The following table holds calculated electron affinity and band gap for 9 sheets that contain sulfur. The calculations used LAK and were run in VASP. The structures entering these calculations are those obtained earlier by relaxation with PBEsol.

```
crystal      electron affinity (eV)  band gap (eV)
ZrSnS4                          6.1           0.90
Hf3SnS8                         6.1           0.87
HfSnS4                          6.0           1.00
HfSn3S8                         5.6           1.65
Hf2SnSe3S3                      5.2           1.08
HfSeS                           4.9           1.24
PtSnSe2S2                       4.7           1.14
Bi4Sb2Te4S5                     4.5           1.00
In8Te2Se5S                      3.8           2.26
```

Among the crystals, 6 contain tin. Their electron affinities average 5.6 eV, those of the others 4.4 eV. Crystals with a larger electron affinity tend to have a smaller band gap, though not without exception. HfSn3S8 and Bi4Sb2Te4S5 depart from this pattern. The electron affinity is larger for HfSn3S8 (5.6 eV) than for Bi4Sb2Te4S5 (4.5 eV), yet the band gap of HfSn3S8, at 1.65 eV, is larger than the 1.00 eV found for Bi4Sb2Te4S5.